For 6 crystals of space group R3c, the static permittivity and heat capacity at 300 K were calculated at the PBEsol level using VASP. The results are collected in the following table.

```
crystal	static relative permittivity	isobaric heat capacity at 300 K (J/(K·mol of atoms))
AlBiO3	53	19.3
NaNbO3	53	20.1
LiTaO3	40	19.3
ScAlO3	15	17.8
AlInO3	13	18.4
AlGaO3	13	17.6
```

Reading down the heat capacity at 300 K column, the highest value is that of NaNbO3, 20.1 J/(K·mol of atoms), and the lowest value is that of AlGaO3, 17.6 J/(K·mol of atoms). A higher heat capacity at 300 K mostly goes with a higher static permittivity in this table. Compare AlInO3 and ScAlO3: the heat capacity at 300 K is 18.4 J/(K·mol of atoms) for AlInO3 and 17.8 J/(K·mol of atoms) for ScAlO3, so AlInO3 has the higher heat capacity at 300 K. Its static permittivity, however, is lower: 13 against 15.